Here are the calculated band gap, electron affinity and ionisation energy for 6 films that contain oxygen, obtained with vdW-DF-C09 in SIESTA 5.4.2. The crystal structures had been relaxed with HSE06 before these calculations.

| crystal | crystal structure | film | band gap (eV) | electron affinity (eV) | ionisation energy (eV) |
|---|---|---|---|---|---|
| TiO2(110) | Pbcn | 3.5 Å | 3.244 | 4.3 | 7.5 |
| CaWO4(101) | I4_1/a | 4.7 Å | 5.067 | 1.9 | 7.0 |
| ZnGeO3(100) | Pnma | 5.1 Å | 1.544 | 4.6 | 6.2 |
| La2MgHfO6(11-20) | R-3 | 8.6 Å | 3.726 | 1.9 | 5.7 |
| Ca2PtO4(100) | Pbam | 14.3 Å | 0.594 | 3.4 | 4.0 |
| Ba4P2O(110) | Cmce | 9.7 Å | 1.283 | 0.5 | 1.7 |

The band gap is largest for CaWO4(101) (5.067 eV) and smallest for Ca2PtO4(100) (0.594 eV). Crystals with a larger band gap mostly have a higher ionisation energy as well, though not without exceptions. An exception is CaWO4(101): its band gap is larger than that of TiO2(110) (5.067 eV against 3.244 eV), yet its ionisation energy is lower (7.0 eV against 7.5 eV).